Below are the band gap, mean nearest-neighbour distance and density of 16 crystals of space group P6_3/mmc. They were calculated with MS2. The program was GPAW 26.7.0.

```
crystal  band gap (eV)  mean nearest-neighbour distance (Å)  density (g/cm³)
Nb2CS              0.0                                2.302             7.00
Nb2SiS             0.0                                2.534             6.35
CuBr               0.6                                2.384             5.52
CsCuI3             0.0                                3.027             5.16
CsCuBr3            0.0                                2.825             4.68
LiGaC              1.4                                2.224             3.93
ScN                0.8                                2.146             3.65
RbF                5.3                                2.761             3.12
Li3Sb              0.7                                2.684             3.05
Al                 0.0                                2.838             2.74
CsCl               5.1                                3.413             2.66
Li3As              0.9                                2.530             2.52
Si                 0.9                                2.350             2.32
RbCl               5.1                                3.240             2.24
NaBeP              1.9                                2.426             2.06
Li3P               1.0                                2.461             1.49
```

Where the density is higher, the band gap is usually smaller. RbF and Si form an exception. RbF has the higher density of the two, with 3.12 g/cm³ against 2.32 g/cm³. Its band gap, however, is larger, with 5.3 eV against 0.9 eV. Going down the group in Li3P 1.0 eV, Li3As 0.9 eV, Li3Sb 0.7 eV, the band gap decreases step by step.